**Calculated maximum gap near the Fermi level and maximum atomic spin moment of point defects in crystals that contain oxygen**

Values: maximum gap near the Fermi level and maximum atomic spin moment of 17 point defects in crystals that contain oxygen, obtained from RPBE calculations run in GPAW. All structures had been relaxed with PBE first.

```
crystal,crystal structure,defect,max. gap near the Fermi level (eV),max. spin moment of an atom (μB)
ZrHfSi2O8,I-4m2,25% B,4.23,0.14
Zr3HfO8,Amm2,"Lu-doped, cell of 24 atoms",4.20,0.05
HfO2,P4_2/nmc,"Ta-doped, cell of 24 atoms",3.84,0.70
KBe2BO3F2,R32,"Ge-doped, cell of 36 atoms",3.65,0.20
Y2TaNbO8,C2,"Y vacancy (site 1 of 2), cell of 23 atoms",3.08,0.36
Si2CO6,C2,"H interstitial, cell of 37 atoms",2.94,0.28
Si3GeO8,C2,"Si vacancy (site 2 of 2), cell of 23 atoms",2.88,0.56
ZnCdW2O8,P2,"Li interstitial, cell of 25 atoms",2.88,0.24
Al2Ga2GeO8,Cm,"Al vacancy (6-fold site), cell of 25 atoms",2.55,0.41
Sc2Si2O7,C2/m,"Sb-doped, cell of 33 atoms",2.01,0.18
Li2TaNbO6,R3,"Ta vacancy, cell of 39 atoms",1.93,0.61
SnSiO4,P-42_1m,"Sn vacancy, cell of 23 atoms",1.71,0.33
AlInO3,R32,"Pb-doped, cell of 40 atoms",1.15,0.19
In2CdO4,spinel,"Cd vacancy, cell of 27 atoms",0.92,0.29
AlNi2SbO6,R3,"Ni vacancy (site 1 of 2), cell of 39 atoms",0.78,1.55
Pt3PO4F3,R3,12.5% N,0.65,0.15
GaInO3,Cm,16.7% N,0.54,0.23
```

- These data show no clear trend of maximum atomic spin moment with maximum gap near the Fermi level.
- The 3 crystals that contain hafnium average 4.09 eV in maximum gap near the Fermi level, the others 1.98 eV.
- Of all entries, ZrHfSi2O8 with 25% B has the largest maximum gap near the Fermi level, at 4.23 eV, while GaInO3 with 16.7% N has the smallest, at 0.54 eV.